# Band gaps of crystals that contain germanium

For 17 crystals that contain germanium we compute the band gaps with B3LYP, using the unnamed plane-wave code, and collect the results in the table below. Before these calculations, we relax the crystal structures with PBE. The formula of each crystal fixes its mean atomic mass, so this column is not a computed result.

<table>
<tr><th>crystal</th><th>structure</th><th>band gap (eV)</th><th>mean atomic mass (u)</th></tr>
<tr><td>Si7Ge</td><td>P-43m</td><td>1.6</td><td>33.65</td></tr>
<tr><td>Si5Ge3</td><td>P-43m</td><td>1.7</td><td>44.79</td></tr>
<tr><td>Si6GeC7</td><td>R3m</td><td>3.3</td><td>23.23</td></tr>
<tr><td>SiGeN2O</td><td>Cc</td><td>5.4</td><td>28.95</td></tr>
<tr><td>SiGe3Sn4N8</td><td>P1</td><td>2.5</td><td>52.05</td></tr>
<tr><td>Si2Ge3Sn</td><td>Imm2</td><td>1.2</td><td>65.46</td></tr>
<tr><td>ScInSiGeO7</td><td>P1</td><td>5.1</td><td>33.86</td></tr>
<tr><td>Ge2Bi2Te5</td><td>Cm</td><td>0.6</td><td>133.47</td></tr>
<tr><td>Sc2Ge2Te5</td><td>Cm</td><td>1.8</td><td>97.02</td></tr>
<tr><td>AlInSiGeO7</td><td>P1</td><td>4.9</td><td>32.23</td></tr>
<tr><td>GaInSiGeO7</td><td>P1</td><td>4.6</td><td>36.11</td></tr>
<tr><td>YInSiGeO7</td><td>P1</td><td>5.1</td><td>37.86</td></tr>
<tr><td>Ge2N2O</td><td>Imm2</td><td>4.2</td><td>37.85</td></tr>
<tr><td>Zn4SiGe3N8</td><td>P1</td><td>3.5</td><td>38.72</td></tr>
<tr><td>GeO2</td><td>P4_2/mnm</td><td>3.3</td><td>34.88</td></tr>
<tr><td>Si2Ge3Sn</td><td>Cc</td><td>1.4</td><td>65.46</td></tr>
<tr><td>Cu2GeS3</td><td>Cc</td><td>1.2</td><td>49.32</td></tr>
</table>

The band gap spans a range from 0.6 eV for Ge2Bi2Te5 to 5.4 eV for SiGeN2O. Crystals with a larger band gap mostly have a lower mean atomic mass.

YInSiGeO7 and Si6GeC7 depart from the trend. With a band gap of 5.1 eV, YInSiGeO7 exceeds Si6GeC7 (3.3 eV), yet the mean atomic mass of YInSiGeO7, 37.86 u, is higher than that of Si6GeC7, 23.23 u. The mean band gap is 4.7 eV among the 7 crystals that contain oxygen and 1.9 eV among the others.